The table below lists the mean nearest-neighbour distance, work function and surface energy of 14 films that contain gallium. All values were calculated with PBE in VASP 6.6.1.

| crystal | crystal structure | film | mean nearest-neighbour distance (Å) | work function (eV) | surface energy (J/m²) |
|---|---|---|---|---|---|
| ScGa(110) | CsCl type | 14.2 Å | 2.906 | 3.8 | 1.13 |
| Ti3Al2Ga(001) | P2/m | 13.9 Å | 2.780 | 4.4 | 1.72 |
| Ti2AlGa(110) | P4/mmm | 6.0 Å | 2.775 | 4.1 | 1.59 |
| YGa2(11-20) | P6/mmm | 12.7 Å | 2.713 | 4.3 | 1.21 |
| Ga3Sn(010) | Cm | 7.8 Å | 2.605 | 4.2 | 0.22 |
| Ga3Ni2(0001) | P-3m1 | 9.9 Å | 2.446 | 4.3 | 1.34 |
| Ga4Ni3(001) | C2/m | 13.9 Å | 2.414 | 4.3 | 1.07 |
| GaNi2As(010) | Pmc2_1 | 17.4 Å | 2.347 | 4.6 | 1.25 |
| GaP(0001) | R-3m | 12.9 Å | 2.341 | 4.4 | 1.39 |
| GaCo2As(100) | P2_1 | 9.3 Å | 2.324 | 4.4 | 1.57 |
| AlGa2As2N(010) | Imm2 | 5.7 Å | 2.197 | 4.5 | 0.61 |
| GaAl3N4(11-20) | R-3m | 4.4 Å | 2.002 | 4.5 | 2.94 |
| GaInN2(10-10) | R-3m | 5.5 Å | 1.984 | 4.8 | 0.96 |
| Al4GaN5(100) | C2/m | 16.8 Å | 1.966 | 5.1 | 3.85 |

The work function spans a range from 3.8 eV for ScGa(110) up to 5.1 eV for Al4GaN5(100), which mark the smallest and largest values in the set. As a rough rule in this set, the larger the mean nearest-neighbour distance, the smaller the work function, with some pairs breaking the pattern. The trend does not hold for Ti3Al2Ga(001) compared with Ga3Sn(010). Although Ti3Al2Ga(001) has the larger mean nearest-neighbour distance, 2.780 Å against 2.605 Å, its work function of 4.4 eV is larger than the 4.2 eV of Ga3Sn(010). Among these crystals, 4 contain nitrogen. Their mean work function is 4.7 eV, while the rest have a mean work function of 4.3 eV.